Given below are band gap and effective electron mass of 12 crystals of four elements, as calculated with BLYP using VASP. A separate r2SCAN relaxation preceded these calculations. Mean atomic masses are taken from the formulas, not from the calculations.

```json
[
  {"crystal": "ZnAu2SiS4", "structure": "I-42m", "mean atomic mass (u)": 77, "band gap (eV)": 0.4, "electron mass (mₑ)": 0.1},
  {"crystal": "SnPb4Te3S2", "structure": "R-3m", "mean atomic mass (u)": 139, "band gap (eV)": 0.5, "electron mass (mₑ)": 0.2},
  {"crystal": "HfZnAu2S4", "structure": "I-42m", "mean atomic mass (u)": 96, "band gap (eV)": 1.0, "electron mass (mₑ)": 0.4},
  {"crystal": "BaNa2SiTe4", "structure": "I-42m", "mean atomic mass (u)": 90, "band gap (eV)": 1.1, "electron mass (mₑ)": 0.4},
  {"crystal": "AlAgTeSe", "structure": "I2_12_12_1", "mean atomic mass (u)": 85, "band gap (eV)": 1.1, "electron mass (mₑ)": 0.1},
  {"crystal": "BaNa2SiSe4", "structure": "I-42m", "mean atomic mass (u)": 66, "band gap (eV)": 2.3, "electron mass (mₑ)": 0.5},
  {"crystal": "KNaNb2O6", "structure": "R3m", "mean atomic mass (u)": 34, "band gap (eV)": 2.4, "electron mass (mₑ)": 0.8},
  {"crystal": "LaAl2BiO6", "structure": "I-42m", "mean atomic mass (u)": 50, "band gap (eV)": 2.7, "electron mass (mₑ)": 0.3},
  {"crystal": "LaScAl2O6", "structure": "I-42m", "mean atomic mass (u)": 33, "band gap (eV)": 3.1, "electron mass (mₑ)": 1.5},
  {"crystal": "SiGe3N4O2", "structure": "P1", "mean atomic mass (u)": 33, "band gap (eV)": 3.4, "electron mass (mₑ)": 0.4},
  {"crystal": "LaYAl2O6", "structure": "I-42m", "mean atomic mass (u)": 38, "band gap (eV)": 3.8, "electron mass (mₑ)": 0.7},
  {"crystal": "Si6GeSnO16", "structure": "C2", "mean atomic mass (u)": 26, "band gap (eV)": 4.1, "electron mass (mₑ)": 0.9}
]
```

A tendency is seen: as the effective electron mass rises, the band gap mostly rises with it. Compare KNaNb2O6 (effective electron mass 0.8 mₑ, band gap 2.4 eV) with SiGe3N4O2 (effective electron mass 0.4 mₑ, band gap 3.4 eV). KNaNb2O6 has the larger effective electron mass, yet the smaller band gap.